Crystals of the CdI2 type that contain oxygen: volume per atom, lattice parameter c and band gap

This memo covers 6 crystals of the CdI2 type that contain oxygen. For each, volume per atom, lattice parameter c and band gap were calculated with PBE+D3(BJ), using VASP 6.6.1.

```
crystal  volume per atom (Å³)  c (Å)  band gap (eV)
ZrO2                     14.1   4.58          3.935
HfO2                     13.9   4.63          4.553
SnO2                     13.7   4.56          1.785
PtO2                     11.8   4.15          1.309
TiO2                     11.6   4.51          2.463
VO2                      10.8   4.53          0.000
```

The trend is positive. Crystals whose volume per atom is larger usually show a larger band gap. The trend fails for ZrO2 and HfO2. Of the two, ZrO2 has the larger volume per atom, at 14.1 Å³ against 13.9 Å³. Yet its band gap of 3.935 eV is smaller than the 4.553 eV of HfO2. HfO2 has the largest band gap in the table, at 4.553 eV. VO2 has the smallest, at 0.000 eV.